### Calculated shear modulus, transverse speed of sound, bulk modulus and volume per atom of crystals of three elements

This table summarises the shear modulus, transverse speed of sound, bulk modulus and volume per atom of 8 crystals of three elements. Each value comes from an r2SCAN calculation run in the unnamed plane-wave code.

```
crystal,structure,shear modulus (GPa),transverse speed of sound (km/s),bulk modulus (GPa),volume per atom (Å³)
MnCO3,R-3c,47.5,3.56,112.38,10.20
TaVN,P3m1,132.3,3.41,267.31,11.97
Ta3WC2,P3m1,153.0,3.15,285.89,13.44
ThRu3B2,P6/mmm,109.8,3.10,241.97,13.50
TiNbAl2,P4/mmm,74.0,3.87,136.99,16.40
PtTeS,F-43m,25.2,1.80,50.71,25.18
KInSe2,R-3m,21.7,2.14,41.00,27.36
ZnCdTe2,Cm,18.6,1.81,44.57,31.74
```

The highest bulk modulus in the table belongs to Ta3WC2, at 285.89 GPa, and the lowest to KInSe2, at 41.00 GPa. On the whole, the shear modulus tends to rise with the bulk modulus. For ZnCdTe2 and KInSe2 the pattern is reversed: ZnCdTe2 has the higher bulk modulus (44.57 GPa vs 41.00 GPa) but the lower shear modulus (18.6 GPa vs 21.7 GPa).